# Computed maximum shift of a host atom and outward shift of the neighbours for indium vacancies

Calculations with UPET at the PET-OMat-S level yielded the maximum shift of a host atom and outward shift of the neighbours reported below for 11 indium vacancies.

| crystal | crystal structure | defect | max. shift of a host atom (Å) | mean outward shift of neighbours (Å) |
|---|---|---|---|---|
| AlInAsP | R3m | In vacancy, cell of 27 atoms | 0.57 | -0.42 |
| In3Sb2P | Imm2 | In vacancy (next to 2 P and 2 Sb), cell of 29 atoms | 0.45 | -0.25 |
| InSb | zinc blende | In vacancy, cell of 31 atoms | 0.45 | -0.45 |
| AlIn4Sb5 | R3m | In vacancy (site 1 of 4), cell of 29 atoms | 0.44 | -0.37 |
| GaInAs2 | R3m | In vacancy, cell of 27 atoms | 0.43 | -0.36 |
| In3Cu8Ag | R3m | In vacancy (next to 1 Ag, 12 Cu and 3 In), cell of 35 atoms | 0.36 | -0.05 |
| Al3In5P8 | R3m | In vacancy (site 5 of 5), cell of 47 atoms | 0.23 | -0.18 |
| YSc2In3N6 | Cm | In vacancy (site 2 of 3), cell of 23 atoms | 0.14 | 0.11 |
| ScInN2 | P2/m | In vacancy (site 1 of 2), cell of 23 atoms | 0.11 | 0.09 |
| Nb6InSn | Pm-3 | In vacancy, cell of 31 atoms | 0.10 | -0.10 |
| Sc3In | Cu3Au type | In vacancy, cell of 31 atoms | 0.02 | 0.02 |

A smaller outward shift of the neighbours is mostly found in crystals whose maximum shift of a host atom is larger. For the In vacancy in YSc2In3N6 and the In vacancy in Nb6InSn the tendency does not hold. With 0.14 Å, the maximum shift of a host atom of the In vacancy in YSc2In3N6 is larger than the 0.10 Å of the In vacancy in Nb6InSn, yet its outward shift of the neighbours, 0.11 Å, is larger than -0.10 Å. The 3 crystals that contain scandium have a mean maximum shift of a host atom of 0.09 Å, while the remaining ones average 0.38 Å. The largest maximum shift of a host atom in the table is found for the In vacancy in AlInAsP, at 0.57 Å, and the smallest for the In vacancy in Sc3In, at 0.02 Å.